### Crystals of three elements: formation energy, density and volume per atom

The table holds calculated formation energy, density and volume per atom of 19 crystals of three elements. Method: PBEsol. Program: VASP. The mean atomic mass is not a calculated result. It follows from the formula.

```
crystal    structure  formation energy (eV/atom)  density (g/cm³)  volume per atom (Å³)  mean atomic mass (u)
Ge2PbC           R3m                       0.688              7.3                 20.64                  91.1
FePb2N2       I4/mmm                       0.592              9.9                 16.77                  99.7
GaIn2Bi3        Imm2                       0.059              7.2                 35.73                 154.4
GeSiC2            Cm                       0.047              4.7                 11.09                  31.2
Cu9Pt2Rh      P4/mmm                      -0.066             12.0                 12.24                  88.7
TaAl6W        P4/mmm                      -0.216              7.2                 15.25                  65.8
Ge2SnSe3        P3m1                      -0.302              6.0                 23.29                  83.5
LuYIn6        P4/mmm                      -0.438              8.4                 23.48                 119.1
ZrNi4Pd        F-43m                      -0.463              9.6                 12.50                  72.1
Sc6FeSb2       P-62m                      -0.617              5.0                 21.12                  63.2
AlGa4N5        I-4m2                      -0.795              5.6                 11.18                  37.6
HfTiSi2       Pmn2_1                      -0.870              7.5                 15.61                  70.6
AlGaRh2        P-3m1                      -0.896              9.5                 13.27                  75.6
Hf3TiC4         Pmmm                      -0.966             11.2                 11.69                  78.9
CdSnO3          Pnma                      -1.507              7.6                 12.20                  55.8
Na8HfO6          R-3                      -1.769              4.0                 12.77                  30.6
ReW3O12         I4mm                      -2.057              7.0                 13.74                  58.1
K2W3O9         P-3m1                      -2.267              7.3                 12.56                  55.3
La4Co3O10     I4/mmm                      -2.524              7.5                 11.58                  52.5
```

Crystals with a higher mean atomic mass mostly have a larger volume per atom as well. Cu9Pt2Rh and Sc6FeSb2 break the trend. The mean atomic mass is higher for Cu9Pt2Rh (88.7 u) than for Sc6FeSb2 (63.2 u). The volume per atom is smaller for Cu9Pt2Rh (12.24 Å³) than for Sc6FeSb2 (21.12 Å³). Hf3TiC4 and ReW3O12 form a further exception. Hf3TiC4 has the higher mean atomic mass (78.9 u, with 58.1 u for ReW3O12). Its volume per atom is nevertheless smaller (11.69 Å³, with 13.74 Å³ for ReW3O12). The volume per atom is largest for GaIn2Bi3 (35.73 Å³) and smallest for GeSiC2 (11.09 Å³).